This entry collects calculated values of the volume per atom and minimum optical phonon frequency for 7 crystals that contain bromine. All calculations were carried out in SIESTA 5.4.2 at the PBEsol+D3 level.

| crystal | structure | volume per atom (Å³) | min. optical phonon at Γ (cm⁻¹) |
|---|---|---|---|
| Ca2AsBr | R-3m | 26.47 | 83 |
| BaBrF | P4/nmm | 24.15 | 76 |
| NaAgBr2 | R-3m | 23.78 | 70 |
| ZnGeBr6 | R3 | 26.59 | 66 |
| Rb3BrCl2 | P-3m1 | 36.83 | 50 |
| BaBr2 | Pnma | 32.48 | 32 |
| CsNaGeBr6 | F-43m | 34.57 | −35 |

A tendency can be seen for the volume per atom to be smaller in those crystals whose minimum optical phonon frequency is higher. Ca2AsBr and NaAgBr2 illustrate that the relation is not strict: Ca2AsBr has the higher minimum optical phonon frequency of the two (83 cm⁻¹ against 70 cm⁻¹), yet the larger volume per atom (26.47 Å³ against 23.78 Å³). Among the crystals listed, Ca2AsBr has the highest minimum optical phonon frequency, at 83 cm⁻¹, and CsNaGeBr6 the lowest, at −35 cm⁻¹.

The phonon frequencies are listed in the table. By convention, an imaginary frequency is given as a negative number, and any such frequency shows that the structure is unstable in this form.